# Elastic constant C13, elastic constant C11, elastic constant C44 and elastic constant C33 for a set of crystals of space group I4/mmm

The following table gives calculated values of elastic constant C13, elastic constant C11, elastic constant C44 and elastic constant C33 for 14 crystals of space group I4/mmm. All values were obtained with EAM in LAMMPS 22 Jul 2025.

```
crystal,C13 (GPa),C11 (GPa),C44 (GPa),C33 (GPa)
W4Mo3,195.20,486.5,136,488
Ti2TaW5,167.97,340.0,129,361
FeCo4Ni4,149.25,296.6,110,216
Al2CoNi,111.52,292.0,109,258
TaNi3,169.79,305.2,109,277
Fe2PdPt5,236.45,384.5,101,341
Fe4Ni3Pt,145.00,271.9,96,195
Fe3Pd4Pt,160.49,237.3,91,219
Ni2Au,137.76,144.3,83,155
Ta8Pd,153.96,239.9,82,240
Ta8Pt,161.13,249.4,82,249
Ni5Au3,125.67,185.6,67,152
Co2NiAg,130.25,171.2,65,182
TiAu8,147.21,202.2,41,173
```

Crystals with a higher elastic constant C13 tend, on the whole, to have a higher elastic constant C33 as well. TiAu8 departs from this trend. Its elastic constant C13 is higher than that of Al2CoNi (147.21 GPa against 111.52 GPa), yet its elastic constant C33 is lower (173 GPa against 258 GPa). The mean elastic constant C13 is 138.46 GPa among the 7 crystals that contain nickel and 174.63 GPa among those that do not. Within this set, the highest elastic constant C13 belongs to Fe2PdPt5 (236.45 GPa), while the lowest elastic constant C13 is found for Al2CoNi (111.52 GPa).